Effective hole masses of crystals that contain iodine

For 6 crystals that contain iodine I have put together the effective hole masses below. None of these numbers are measured. They come from rSCAN calculations run in GPAW. For the crystal structures, a relaxation with another method, PBEsol, was done first. The mean atomic mass is fixed by the formula, so it is not something the calculations produced.

```
crystal	hole mass (mₑ)	mean atomic mass (u)
SrCaPI (Pmm2)	0.96	71.39
K3LiI4 (Pm-3m)	0.95	78.98
CsRbSnI3Br3 (C2)	0.89	106.39
CsRbZrI3Br3 (C2)	0.88	103.33
KLi3I4 (Pm-3m)	0.76	70.94
CsRbTiI3Br3 (C2)	0.68	98.52
```

SrCaPI has the largest effective hole mass in the table, at 0.96 mₑ. The smallest effective hole mass belongs to CsRbTiI3Br3, at 0.68 mₑ. In this table the effective hole mass and the mean atomic mass show no clear relation to each other.